# Maximum zone-centre phonon frequency without LO shift and volume per atom in a set of crystals that contain cadmium

For 11 crystals that contain cadmium we calculated the maximum zone-centre phonon frequency without LO shift and volume per atom with PET-OMat-S, using UPET, and the results are collected in the following table. We list the mean atomic mass for reference. It is worked out from the formula, not from the calculations.

```
crystal            mean atomic mass (u)  max. phonon at Γ, no LO shift (cm⁻¹)  volume per atom (Å³)
LiCdAsO4 (I-4)                       37                                762.18                  15.1
ZnCd2NiF8 (Immm)                     42                                468.59                  13.9
CdP2 (Pna2_1)                        58                                449.19                  24.0
MgCd2Se2S (P-3m1)                    73                                270.36                  21.8
Cd6PbS7 (R3m)                        79                                286.29                  27.4
Mg2Cd3TeSe4 (Cm)                     83                                278.43                  30.0
CdSn4Te2S3 (R3m)                     94                                210.65                  27.3
Cd6TeSe4S (P3m1)                     96                                255.47                  30.3
Zn2CdTe3 (Cm)                       104                                174.00                  31.7
BeCd4Te4Se (R3m)                    105                                453.33                  32.2
BaSrCd4Sb4 (P2/m)                   116                                128.47                  32.6
```

BaSrCd4Sb4 has the largest volume per atom here, 32.6 Å³, while ZnCd2NiF8 has the smallest volume per atom, 13.9 Å³. As a rule of thumb for this table, the volume per atom is larger in crystals whose mean atomic mass is higher. Not every pair fits. ZnCd2NiF8 has a mean atomic mass of 42 u and LiCdAsO4 one of 37 u, so the mean atomic mass of ZnCd2NiF8 is higher, but the volume per atom of ZnCd2NiF8 is smaller: 13.9 Å³, compared with 15.1 Å³ for LiCdAsO4. Among the crystals that contain tellurium, 5 in all, the mean volume per atom is 30.3 Å³, while the remaining crystals average 22.5 Å³.